**Volume per atom and formation energy of crystals of space group P4/mmm: calculated values**

The table lists the volume per atom and formation energy of 20 crystals of space group P4/mmm, which I calculated with PET-MAD-S 1.6 in UPET.

| crystal | volume per atom (Å³) | formation energy (eV/atom) |
|---|---|---|
| Ge2TeS | 23.6 | 0.00 |
| Al2Cu | 15.9 | -0.03 |
| TaAl4W | 15.5 | -0.10 |
| CdGe3Te2S2 | 23.9 | -0.12 |
| WMoS6 | 25.4 | -0.14 |
| GeSnSe2 | 25.0 | -0.25 |
| TaWSi4 | 13.8 | -0.35 |
| MgSn3Pb2S6 | 24.6 | -0.69 |
| TaNbC2 | 11.2 | -0.72 |
| Sc2PBr | 18.7 | -1.06 |
| Zr3HfC4 | 13.0 | -1.07 |
| NaAgBr2 | 25.1 | -1.23 |
| HfTaCN | 11.4 | -1.26 |
| ZnCd2Br4F2 | 27.3 | -1.45 |
| Zr2CN | 12.6 | -1.57 |
| AlPbS2F | 17.6 | -1.60 |
| CsScBrCl2 | 28.7 | -2.14 |
| K2NaBiF6 | 18.4 | -2.78 |
| AlTlF4 | 13.9 | -3.27 |
| SrMgF4 | 13.0 | -3.88 |

I find no clear link between the formation energy and the volume per atom in this set. The 4 crystals that contain carbon have a mean volume per atom of 12.1 Å³, the others one of 20.6 Å³. Of all entries, CsScBrCl2 shows the largest volume per atom, at 28.7 Å³, while the smallest volume per atom belongs to TaNbC2, at 11.2 Å³.